## Results for point defects in crystals that contain lithium: gap between filled and empty levels and maximum atomic spin moment

Here are the gap between filled and empty levels and maximum atomic spin moment of 11 point defects in crystals that contain lithium. None of these values is taken from experiment: each comes from my own r2SCAN calculation in VASP 6.6.1.

| crystal | crystal structure | defect | gap between filled and empty levels (eV) | max. spin moment of an atom (μB) |
|---|---|---|---|---|
| LiVMnO4 | Cmcm | 6.25% N | 0.20 | 4.413 |
| LiCr3O8 | Pnnm | Be-doped, cell of 48 atoms | 0.00 | 2.741 |
| LiLa2FeO6 | R-3 | Zr-doped, cell of 40 atoms | 0.06 | 2.473 |
| Li6PBrO5 | F-43m | P vacancy, cell of 51 atoms | 0.00 | 1.032 |
| LiNbO3 | R3c | Pd-doped, cell of 70 atoms | 0.00 | 0.802 |
| LiGe2N3 | Cmc2_1 | Al-doped, cell of 36 atoms | 0.82 | 0.532 |
| Li2CuWMoO8 | P1 | Cu-on-Li antisite (site 2 of 2), cell of 26 atoms | 0.00 | 0.506 |
| Li4HN | I4_1/a | C-doped, cell of 60 atoms | 1.00 | 0.362 |
| Li2In2SeS3 | C2 | 16.7% P | 0.63 | 0.361 |
| Li2O | Pnma | 12.5% P | 0.07 | 0.325 |
| Li2TaNbO6 | R3 | Zr-doped, cell of 40 atoms | 0.00 | 0.116 |

I average the gap between filled and empty levels separately: 0.04 eV for the 8 crystals that contain oxygen, and 0.82 eV for the rest. Knowing the gap between filled and empty levels of a crystal in this table tells me little about its maximum atomic spin moment.